**Computed surface energy, minimum direct gap and mean nearest-neighbour distance of selected films with (100) faces that contain tellurium**

We report calculated surface energy, minimum direct gap and mean nearest-neighbour distance for 12 films with (100) faces that contain tellurium. Calculations used PBE in VASP.

| crystal | crystal structure | film | surface energy (J/m²) | minimum direct gap (eV) | mean nearest-neighbour distance (Å) |
|---|---|---|---|---|---|
| Tl2CdSnTe4(100) | I-42m | 13.0 Å | 0.11 | 0.93 | 3.0081 |
| RbCuTe(100) | P4/nmm | 4.7 Å | 0.13 | 0.46 | 2.7895 |
| ZnHg4Te5(100) | I-4m2 | 9.3 Å | 0.12 | 0.67 | 2.7623 |
| InTe(100) | I4/mcm | 8.6 Å | 0.10 | 0.73 | 2.9938 |
| MgZnTe2(100) | Pmn2_1 | 6.7 Å | 0.25 | 2.36 | 2.6663 |
| SnPb4Te4Se(100) | Imm2 | 4.6 Å | 0.15 | 1.00 | 2.9823 |
| Zn4HgTeSe4(100) | Imm2 | 4.2 Å | 0.18 | 1.66 | 2.4513 |
| Zn5TeSe2S2(100) | I-4m2 | 8.1 Å | 0.29 | 1.49 | 2.3949 |
| Cd3TeSeS(100) | Imm2 | 4.4 Å | 0.20 | 1.61 | 2.5795 |
| CdPbTe2(100) | Pmn2_1 | 9.1 Å | 0.15 | 0.93 | 2.9979 |
| LaCuTeO(100) | P4/nmm | 8.4 Å | 0.54 | 1.19 | 2.4192 |
| Pb5Te4Se(100) | C2/m | 6.6 Å | 0.35 | 0.65 | 2.9761 |

Crystals with a higher surface energy tend to have a smaller mean nearest-neighbour distance. Pb5Te4Se(100) deviates from this trend: its surface energy (0.35 J/m²) exceeds that of Zn4HgTeSe4(100) (0.18 J/m²), yet its mean nearest-neighbour distance (2.9761 Å) is larger than that of Zn4HgTeSe4(100) (2.4513 Å). A second exception is SnPb4Te4Se(100) against ZnHg4Te5(100): the surface energy of SnPb4Te4Se(100) is higher (0.15 J/m² against 0.12 J/m²), yet its mean nearest-neighbour distance is larger (2.9823 Å against 2.7623 Å).